## Calculated effective hole mass, band gap and effective electron mass of crystals that contain oxygen

For 8 crystals that contain oxygen, the table gives the effective hole mass, band gap and effective electron mass, as calculated with PBEsol in PySCF.

```json
[
  {"crystal": "ZnO", "structure": "zinc blende", "hole mass (mₑ)": 0.29, "band gap (eV)": 0.487, "electron mass (mₑ)": 0.1},
  {"crystal": "MgO", "structure": "rock salt", "hole mass (mₑ)": 0.84, "band gap (eV)": 4.509, "electron mass (mₑ)": 0.3},
  {"crystal": "LiCuO", "structure": "Cmme", "hole mass (mₑ)": 0.73, "band gap (eV)": 1.021, "electron mass (mₑ)": 0.5},
  {"crystal": "TiO2", "structure": "fluorite", "hole mass (mₑ)": 0.57, "band gap (eV)": 1.083, "electron mass (mₑ)": 0.7},
  {"crystal": "HfO2", "structure": "P4_2/mnm", "hole mass (mₑ)": 1.84, "band gap (eV)": 3.870, "electron mass (mₑ)": 0.7},
  {"crystal": "ZrO2", "structure": "fluorite", "hole mass (mₑ)": 0.70, "band gap (eV)": 3.323, "electron mass (mₑ)": 0.8},
  {"crystal": "LaLuO3", "structure": "P3m1", "hole mass (mₑ)": 1.11, "band gap (eV)": 4.015, "electron mass (mₑ)": 0.9},
  {"crystal": "LaScO3", "structure": "P3m1", "hole mass (mₑ)": 1.87, "band gap (eV)": 3.515, "electron mass (mₑ)": 0.9}
]
```

In most cases, the crystal with the larger effective hole mass also has the larger band gap. Counterexample: LaScO3 and MgO. Effective hole mass: 1.87 mₑ and 0.84 mₑ. Band gap: 3.515 eV and 4.509 eV. So LaScO3 has the larger effective hole mass and yet the smaller band gap.